## Crystals that contain zinc: volume per atom, density and band gap

PBE calculations in the unnamed code gave the volume per atom, density and band gap listed here for 8 crystals that contain zinc. The mean atomic mass follows directly from the formula.

```
crystal               volume per atom (Å³)  density (g/cm³)  band gap (eV)  mean atomic mass (u)
ZnOs3 (Cu3Au type)                   14.38            18.36           0.00                 159.0
Zn5Be2CdHg4Te12 (P1)                 30.89             6.25           0.50                 116.3
Zn3CdTe4 (Pmm2)                      31.07             5.47           0.87                 102.4
ZnCd5Se6 (P-4m2)                     28.62             5.32           0.54                  91.8
MgZnTe2 (P-4m2)                      31.98             4.48           1.48                  86.2
Zn2Br3 (P-3m1)                       27.76             4.43           0.00                  74.1
CsZn2 (P6/mmm)                       35.36             4.13           0.00                  87.9
Zn2BeO3 (P4mm)                       12.81             4.06           0.63                  31.3
```

For the 3 crystals that contain tellurium, the band gap averages 0.95 eV. For the others it averages 0.23 eV. These data show no clear trend of mean atomic mass with band gap.